Here we turn to 18 point defects in crystals that contain palladium. Their defect formation energy and maximum shift of a host atom, as calculated with r2SCAN in the unnamed plane-wave code, are listed in the table that follows.

| crystal | crystal structure | defect | defect formation energy (eV) | max. shift of a host atom (Å) |
|---|---|---|---|---|
| Hf2Pd | antifluorite | O interstitial, cell of 25 atoms | -3.34 | 0.14 |
| LaPd2Ge2 | I4/mmm | O interstitial, cell of 26 atoms | -2.05 | 0.39 |
| Pd | I4/mmm | B interstitial, +1% biaxial strain in the (001) plane, cell of 28 atoms | -1.17 | 0.08 |
| Rb4Ni3Pd3S8 | C2 | Ni-on-Pd antisite (site 3 of 3), cell of 36 atoms | -0.06 | 0.14 |
| LiPd2Ge | Heusler | Li-on-Pd antisite, cell of 32 atoms | 0.07 | 0.04 |
| Mg4Pd3 | R-3 | Pd vacancy, cell of 27 atoms | 0.18 | 0.19 |
| ZrPdSn | half-Heusler | Pd interstitial, cell of 25 atoms | 0.25 | 0.07 |
| LuPd3 | Cu3Au type | Pd vacancy, cell of 31 atoms | 0.48 | 0.05 |
| PdPtW | Imm2 | Pd-on-W antisite, −1.2% biaxial strain in the (001) plane, cell of 27 atoms | 0.54 | 0.06 |
| ScPd7As2 | I4/mmm | Pd vacancy (10-fold site), cell of 29 atoms | 0.71 | 0.08 |
| NiCuPd4Sn2 | Pmmm | Pd-on-Sn antisite, cell of 32 atoms | 0.83 | 0.06 |
| Pd2Pt | P-3m1 | Pd vacancy (next to 6 Pd and 6 Pt), cell of 23 atoms | 0.85 | 0.07 |
| Pd4Mo | R-3m | Mo vacancy, cell of 34 atoms | 0.95 | 0.10 |
| Cd3Pd | Cu3Au type | Pd interstitial, cell of 33 atoms | 1.32 | 1.19 |
| TiPd5Si | P4/mmm | Ti-on-Si antisite, cell of 28 atoms | 1.42 | 0.05 |
| Mg2Pd3Si | R-3m | Pd-on-Si antisite, cell of 24 atoms | 1.81 | 0.20 |
| PdGe | Pnma | B interstitial, cell of 33 atoms | 2.72 | 0.30 |
| YPdBi | half-Heusler | Y-on-Bi antisite, cell of 24 atoms | 2.88 | 0.09 |

In the table, the Pd interstitial in Cd3Pd has the largest maximum shift of a host atom and the Li-on-Pd antisite in LiPd2Ge the smallest, with values of 1.19 Å and 0.04 Å respectively. For these crystals, knowing the defect formation energy tells us little about the maximum shift of a host atom, since the two are not clearly related here.